For 10 crystals of two elements I calculated the elastic constant C11, elastic constant C12 and elastic constant C44 with PET-OMAD-S, using UPET 0.3.1. The results are in the table.

```
crystal             C11 (GPa)  C12 (GPa)  C44 (GPa)
SrCa (CsCl type)        18.19         12       17.3
LaCl3 (P6_3/m)          42.65          9       14.7
BaAl4 (I4/mmm)          78.37         33       23.2
SiSn (zinc blende)      83.84         42       39.0
NbCu (NiAs type)       156.83        177       71.4
AlCu (P4/mmm)          168.01        106       45.2
HfBe5 (P6/mmm)         226.22         85      149.5
AlCo (P2_13)           294.48        112       69.0
SnC3 (P-4m2)           346.34         70      154.1
NbMo2 (I4/mmm)         376.43        147       64.4
```

NbCu had the highest elastic constant C12 in the table (177 GPa), and LaCl3 had the lowest elastic constant C12 (9 GPa). There was a general tendency for a higher elastic constant C11 to go with a higher elastic constant C12. One exception was SnC3: its elastic constant C11 was higher than that of NbCu (346.34 GPa against 156.83 GPa), yet its elastic constant C12 was lower (70 GPa against 177 GPa).